For each of 11 films with (11-20) faces, the table records the ionisation energy, mean nearest-neighbour distance and minimum direct gap as calculated with PBEsol in SIESTA.

```
crystal         crystal structure   film  ionisation energy (eV)  mean nearest-neighbour distance (Å)  minimum direct gap (eV)
InAlSb2(11-20)               P3m1  8.9 Å                     4.8                                2.710                      1.4
Pb2SeS(11-20)                R-3m  8.5 Å                     4.6                                2.795                      1.2
Zn2PI(11-20)                 P3m1  4.0 Å                     5.7                                2.359                      3.4
SrCuSb(11-20)            P6_3/mmc  4.5 Å                     3.7                                2.707                      1.2
BN(11-20)                wurtzite  7.6 Å                     6.7                                1.503                      4.2
InCuSeS(11-20)               P3m1  4.0 Å                     5.2                                2.345                      1.2
InCuO2(11-20)                P3m1  3.5 Å                     5.0                                1.960                      1.0
LiAlO2(11-20)                R-3m  4.2 Å                     5.3                                1.871                      2.4
MgCdS2(11-20)                P3m1  6.2 Å                     6.1                                2.437                      2.7
Ga2SbAs(11-20)                R3m  4.2 Å                     4.9                                2.485                      1.6
CdHgS2(11-20)                P3m1  8.3 Å                     5.8                                2.488                      1.6
```

The ionisation energy ranges from 3.7 eV for SrCuSb(11-20) to 6.7 eV for BN(11-20). On the whole, the ionisation energy is higher where the minimum direct gap is larger. One exception is InAlSb2(11-20): its minimum direct gap of 1.4 eV is larger than the 1.2 eV of InCuSeS(11-20), but its ionisation energy, 4.8 eV, is lower than that of InCuSeS(11-20), 5.2 eV. Splitting the table gives a mean ionisation energy of 4.5 eV for the 3 crystals that contain antimony and of 5.5 eV for all others.